## Point defects in crystals that contain boron, distance to the site's neighbours and change in volume per atom from calculation

Table contents: distance to the site's neighbours and change in volume per atom of 8 point defects in crystals that contain boron, from CHGNet 0.3.0+D3(BJ) calculations performed with the chgnet package.

| crystal | crystal structure | defect | mean distance to neighbours (Å) | change in volume (%) |
|---|---|---|---|---|
| GaBPN | P-6m2 | O-doped, cell of 36 atoms | 1.9148 | −8.18 |
| BaAlBO3F2 | P-62c | 25% La | 2.7563 | −2.24 |
| B3P2N | Cmc2_1 | O-doped, cell of 48 atoms | 1.9401 | −0.47 |
| Al5BN6 | R3 | Pb-doped, cell of 48 atoms | 2.2059 | 2.53 |
| AlBN2 | Cm | 11.1% Zn | 1.9538 | 3.07 |
| BPO4 | I-4 | 12.5% Zn | 1.9066 | 3.37 |
| AlGaB4N6 | Pm | Si-doped, cell of 24 atoms | 1.7439 | 4.85 |
| RbNa2BO3 | Pmmn | Ge-doped, cell of 28 atoms | 1.7619 | 4.97 |

Crystals with a larger change in volume per atom tend to have a smaller distance to the site's neighbours. Pb-doped Al5BN6 deviates from this trend: its change in volume per atom (2.53 %) exceeds that of O-doped GaBPN (−8.18 %), yet its distance to the site's neighbours (2.2059 Å) is larger than that of O-doped GaBPN (1.9148 Å).